Table of density and density of states near the Fermi level for crystals that contain indium

This table holds 10 crystals that contain indium. Its columns give the density and density of states near the Fermi level. All values came from LDA calculations in VASP.

| crystal | density (g/cm³) | DOS within 0.2 eV of the Fermi level (states/eV per atom) |
|---|---|---|
| InSn4 (Ccce) | 7.3 | 0.523 |
| Ga5InP4 (R3m) | 4.7 | 0.065 |
| InAuSeS (P3m1) | 7.1 | 0.158 |
| In2CoNi (P4/mmm) | 10.1 | 0.633 |
| In3Rh2 (P-3m1) | 9.9 | 0.628 |
| InCoTeSe (P3m1) | 7.5 | 0.407 |
| LiInO (P4/mmm) | 6.0 | 0.149 |
| GaInAsN (P3m1) | 6.3 | 0.353 |
| In2CdSnO6 (P-6m2) | 6.9 | 0.099 |
| GaInTe2 (R-3m) | 7.0 | 0.405 |

Density of states near the Fermi level and density tended to rise together. A higher density of states near the Fermi level usually came with a higher density. An exception appeared with InSn4. Its density of states near the Fermi level of 0.523 states/eV per atom exceeded the 0.407 states/eV per atom of InCoTeSe. Its density of 7.3 g/cm³ was nonetheless lower than that of InCoTeSe, which was 7.5 g/cm³.